Computed values: surface energy, mean nearest-neighbour distance and density of states near the Fermi level of films with (100) faces

Below you will find 9 films with (100) faces. Their surface energy, mean nearest-neighbour distance and density of states near the Fermi level were calculated with PBEsol, and the unnamed code was the program used.

| crystal | crystal structure | film | surface energy (J/m²) | mean nearest-neighbour distance (Å) | DOS within 0.2 eV of the Fermi level (states/eV per atom) |
|---|---|---|---|---|---|
| Zr3HfN4(100) | Imm2 | 6.3 Å | 2.75 | 2.133 | 0.63 |
| NiRhAs(100) | P4/nmm | 12.4 Å | 1.78 | 2.345 | 0.45 |
| Ta2Ni3(100) | P4/nmm | 7.8 Å | 3.19 | 2.491 | 0.99 |
| TiNbO4(100) | Cmmm | 13.2 Å | 0.74 | 1.906 | 0.47 |
| TiMo(100) | Cmmm | 7.8 Å | 2.69 | 2.567 | 1.22 |
| RuB2(100) | Pmmn | 5.7 Å | 2.88 | 1.850 | 0.36 |
| LuC2(100) | I4/mmm | 7.0 Å | 1.47 | 1.664 | 0.26 |
| Zr2Ga(100) | I4/mcm | 13.2 Å | 2.20 | 2.742 | 0.96 |
| LaFeSi(100) | P4/nmm | 8.1 Å | 1.54 | 2.431 | 1.28 |

- The highest density of states near the Fermi level belongs to LaFeSi(100), at 1.28 states/eV per atom. At the other end sits LuC2(100), whose density of states near the Fermi level of 0.26 states/eV per atom is the lowest in the table.
- As a general pattern, the mean nearest-neighbour distance tends to be larger where the density of states near the Fermi level is higher. Some crystals may not follow it.
- Looking closely, LaFeSi(100) and Zr2Ga(100) do not fit the pattern. The density of states near the Fermi level is 1.28 states/eV per atom for LaFeSi(100) and 0.96 states/eV per atom for Zr2Ga(100), while the mean nearest-neighbour distance is 2.431 Å for LaFeSi(100) and 2.742 Å for Zr2Ga(100), so the mean nearest-neighbour distance of LaFeSi(100) is smaller.